Listed below are 9 point defects in crystals that contain platinum with their density of states near the Fermi level and distance to the site's neighbours, all calculated with PBEsol using VASP 6.6.1.

<table>
<tr><th>crystal</th><th>crystal structure</th><th>defect</th><th>DOS within 0.4 eV of the Fermi level (states/eV per atom)</th><th>mean distance to neighbours (Å)</th></tr>
<tr><td>Al3NiPtRh</td><td>P4mm</td><td>Cd-doped, cell of 24 atoms</td><td>0.373</td><td>2.86</td></tr>
<tr><td>In2Pt</td><td>antifluorite</td><td>Au-doped, cell of 24 atoms</td><td>0.405</td><td>2.82</td></tr>
<tr><td>ZrTi2PtSi4</td><td>Pm</td><td>Ag-doped, cell of 32 atoms</td><td>0.583</td><td>2.69</td></tr>
<tr><td>AlPt</td><td>P2_13</td><td>Ag-doped, cell of 32 atoms</td><td>0.126</td><td>2.67</td></tr>
<tr><td>CoNiPt2</td><td>Pmmm</td><td>25% Al</td><td>1.168</td><td>2.66</td></tr>
<tr><td>PtSb2</td><td>Pa-3</td><td>Ir-doped, cell of 24 atoms</td><td>0.218</td><td>2.64</td></tr>
<tr><td>Co2Pt</td><td>CdI2 type</td><td>11.1% Cu</td><td>1.002</td><td>2.61</td></tr>
<tr><td>Al2CuPt2</td><td>P3m1</td><td>Li-doped, cell of 30 atoms</td><td>0.398</td><td>2.60</td></tr>
<tr><td>PtSe2</td><td>–</td><td>12.5% P, sheet</td><td>0.251</td><td>2.33</td></tr>
</table>

No clear trend links the distance to the site's neighbours to the density of states near the Fermi level here. Although CoNiPt2 with 25% Al and Ir-doped PtSb2 are close in distance to the site's neighbours (2.66 Å against 2.64 Å), their densities of states near the Fermi level are 1.168 states/eV per atom and 0.218 states/eV per atom. Of all entries, Cd-doped Al3NiPtRh has the largest distance to the site's neighbours (2.86 Å) and PtSe2 with 12.5% P the smallest distance to the site's neighbours (2.33 Å).